Calculated work function and density of states near the Fermi level for films with (111) faces

This page collects the work function and density of states near the Fermi level of 7 films with (111) faces, as calculated with PBE in Quantum ESPRESSO. Before these calculations, all structures had been relaxed using PBEsol.

| crystal | crystal structure | film | work function (eV) | DOS within 0.2 eV of the Fermi level (states/eV per atom) |
|---|---|---|---|---|
| Pd(111) | fcc | 6.7 Å | 5.3 | 2.38 |
| Ni(111) | fcc | 18.0 Å | 5.1 | 1.66 |
| Fe3Ni(111) | Cu3Au type | 8.1 Å | 5.0 | 1.17 |
| YSn3(111) | Cu3Au type | 5.4 Å | 3.9 | 0.56 |
| Ta(111) | bcc | 6.6 Å | 3.8 | 1.15 |
| Ta2Co3Si4(111) | – | 9 Å, Ta at the surface | 3.7 | 0.49 |
| LaIn3(111) | – | 8 Å, In at the surface | 3.5 | 0.89 |

Pd(111) has the largest work function in the table, at 5.3 eV, while LaIn3(111) has the smallest work function, at 3.5 eV. A larger work function tends to go with a higher density of states near the Fermi level, although not in every case. One exception is YSn3(111) against Ta(111): YSn3(111) has the larger work function (3.9 eV against 3.8 eV), yet its density of states near the Fermi level is lower, at 0.56 states/eV per atom compared with 1.15 states/eV per atom.